# Computed values of maximum zone-centre phonon frequency without LO shift, elastic constant C44 and longitudinal speed of sound for crystals of space group R-3m

For 7 crystals of space group R-3m, the maximum zone-centre phonon frequency without LO shift, elastic constant C44 and longitudinal speed of sound were calculated with PBEsol in the unnamed code, and the results are collected in the following table.

| crystal | max. phonon at Γ, no LO shift (cm⁻¹) | C44 (GPa) | longitudinal speed of sound (km/s) |
|---|---|---|---|
| MgSn2As2 | 201.62 | 34.9 | 4.004 |
| CuAgSn | 201.72 | 14.7 | 3.794 |
| Ag5Pt3 | 206.60 | 36.7 | 4.080 |
| LiAsSe2 | 277.80 | 27.5 | 4.273 |
| Nb2Fe3Mo | 317.07 | 86.7 | 6.535 |
| MgGeN2 | 669.99 | 131.2 | 8.557 |
| Sc4AlN5 | 691.39 | 151.7 | 9.968 |

The longitudinal speed of sound and the maximum zone-centre phonon frequency without LO shift are broadly related in the same sense, a higher longitudinal speed of sound usually going with a higher maximum zone-centre phonon frequency without LO shift. An exception is provided by MgSn2As2 and CuAgSn. The longitudinal speed of sound is higher for MgSn2As2, at 4.004 km/s compared with 3.794 km/s, yet the maximum zone-centre phonon frequency without LO shift of MgSn2As2 is lower, at 201.62 cm⁻¹ compared with 201.72 cm⁻¹. At one end of the range lies Sc4AlN5, with a longitudinal speed of sound of 9.968 km/s, and at the other end lies CuAgSn, with a longitudinal speed of sound of 3.794 km/s.